Point defects in crystals that contain sulfur, calculated maximum shift of a host atom and defect formation energy

In the table, 8 point defects in crystals that contain sulfur are given with their maximum shift of a host atom and defect formation energy, which were obtained from r2SCAN calculations in VASP 6.6.1.

| crystal | crystal structure | defect | max. shift of a host atom (Å) | defect formation energy (eV) |
|---|---|---|---|---|
| Li3PS4 | I-42m | P-on-S antisite, cell of 32 atoms | 0.162 | 2.6 |
| MgSn2Se2S | P-3m1 | S vacancy, cell of 23 atoms | 0.092 | 2.2 |
| FeS2 | Pnnm | Fe interstitial, cell of 25 atoms | 0.261 | 3.0 |
| Sb2AsS2 | C2/m | As vacancy, cell of 29 atoms | 1.001 | 1.6 |
| Cd2SeS | Cm | S vacancy (site 1 of 3), cell of 35 atoms | 0.693 | 3.0 |
| Mg3CdTeS3 | P3m1 | Te vacancy, cell of 31 atoms | 0.948 | 3.1 |
| TaSnS2 | P6_3/mmc | O interstitial, cell of 33 atoms | 0.375 | −2.1 |
| CsCu4S3 | P4/mmm | O interstitial, cell of 33 atoms | 0.245 | −0.9 |

Among the listed crystals, the maximum shift of a host atom is largest for the As vacancy in Sb2AsS2, at 1.001 Å, and smallest for the S vacancy in MgSn2Se2S, at 0.092 Å. When the maximum shift of a host atom and the defect formation energy are compared across the table, no consistent relation is found.

The defects are neutral, and their energies refer to atoms exchanged with the pure elements.